Below are net spin moment per atom and formation energy for 11 crystals that contain manganese. They come from calculations with rev-vdW-DF2, carried out in VASP.

| crystal | net moment per atom (μB) | formation energy (eV/atom) |
|---|---|---|
| MnCrBr3Cl3 (R3) | 0.125 | −1.0567 |
| NbMnBr6 (P-31m) | 0.500 | −1.0746 |
| Mn2P2Se3S3 (Cm) | 0.000 | −0.3393 |
| MnBeAsCl (Cm) | 0.000 | −0.3952 |
| TiMnSe3 (R3m) | 0.921 | −0.7305 |
| MnMoAs2Cl2 (Cm) | 0.420 | −0.4071 |
| Mn2P2Se3S3 (R3) | 0.000 | −0.3402 |
| MnPb (P2_13) | 1.551 | 0.5509 |
| MnSbSe3 (C2/m) | 0.000 | −0.2587 |
| MnCl2 (C2/m) | 0.000 | −1.1727 |
| MnCl2 (fluorite) | 1.667 | −0.8896 |

In this table I see no clear relation between net spin moment per atom and formation energy.